**Band gap and density across crystals of two elements**

The table below collects the band gap and density for 12 crystals of two elements, computed with r2SCAN+rVV10 in the unnamed code. Unlike the other columns, the mean atomic mass follows from the formula alone.

| crystal | structure | band gap (eV) | mean atomic mass (u) | density (g/cm³) |
|---|---|---|---|---|
| MgH2 | CdCl2 type | 3.88 | 8.8 | 1.3 |
| TiO2 | rutile | 2.22 | 26.6 | 4.3 |
| Ga2O3 | P-3m1 | 2.98 | 37.5 | 6.0 |
| Nb2O5 | C2/m | 2.71 | 38.0 | 4.5 |
| Sr2C | P-3m1 | 0.00 | 62.4 | 3.1 |
| SnO | P4/nmm | 0.02 | 67.4 | 6.5 |
| CdS | P6_3mc | 1.56 | 72.2 | 4.8 |
| WSi2 | I4/mmm | 0.00 | 80.0 | 10.0 |
| SnSe | GeS type | 0.89 | 98.8 | 6.0 |
| PbS | Cmcm | 1.34 | 119.6 | 7.7 |
| CdI2 | CdI2 type | 2.76 | 122.1 | 5.7 |
| W2C | P-3m1 | 0.00 | 126.6 | 16.9 |

There's a trend here: go to a higher mean atomic mass and the density tends to be higher too. One exception is CdI2 against SnO: CdI2 has the higher mean atomic mass (122.1 u against 67.4 u), yet its density is lower, 5.7 g/cm³ against 6.5 g/cm³. Here CdI2 has the heavier atoms, yet it is less dense than SnO. The reason is space: each atom of CdI2 occupies 35.9 Å³, compared with 17.1 Å³ for SnO. Since density is mean atomic mass divided by volume per atom, that settles it. A further pair goes against the trend. Comparing CdS with Ga2O3, the mean atomic mass is 72.2 u against 37.5 u, so CdS has the higher mean atomic mass, while its density comes out lower: 4.8 g/cm³ against 6.0 g/cm³. Because density is mean atomic mass over volume per atom, heavier atoms can be offset by more space. That is what happens for CdS: its volume per atom is 25.0 Å³, against 10.3 Å³ for Ga2O3, so it is the less dense of the two. Nothing in the table has a density above that of W2C, 16.9 g/cm³, or below that of MgH2, 1.3 g/cm³.